The table below collects the volume per atom and density for 13 crystals of space group Pmmn, computed with PBE in VASP 6.6.1. One column doesn't come from the calculations at all. The mean atomic mass follows directly from each formula.

| crystal | volume per atom (Å³) | density (g/cm³) | mean atomic mass (u) |
|---|---|---|---|
| Ba | 63.63 | 3.58 | 137.3 |
| GaAs | 26.31 | 4.57 | 72.3 |
| WSe3 | 24.99 | 6.99 | 105.2 |
| PbO | 23.17 | 8.00 | 111.6 |
| Hf | 22.47 | 13.19 | 178.5 |
| Tm2MgC2 | 17.22 | 7.45 | 77.2 |
| GeSn2O3 | 16.82 | 5.89 | 59.7 |
| Al | 16.46 | 2.72 | 27.0 |
| Si3C | 15.00 | 2.67 | 24.1 |
| NaH | 13.91 | 1.43 | 12.0 |
| Al3H | 13.52 | 2.52 | 20.5 |
| CaNiN2 | 12.19 | 4.32 | 31.7 |
| SiB | 11.93 | 2.71 | 19.4 |

Of all the crystals here, Hf gives the highest density, 13.19 g/cm³, and NaH the lowest density, 1.43 g/cm³. Most of the time, the crystal with the higher density is also the one with the higher mean atomic mass. Not every pair fits. With 7.45 g/cm³, Tm2MgC2 has a higher density than Ba (3.58 g/cm³), and still its mean atomic mass of 77.2 u is lower than that of Ba, 137.3 u. Look at the volumes per atom, 63.63 Å³ for Ba and 17.22 Å³ for Tm2MgC2. Density is mean atomic mass over that volume, so the extra room in Ba outweighs its heavier atoms and makes it the less dense crystal. Here the method is PBE, which usually gives slightly larger volumes than measured and therefore slightly low densities.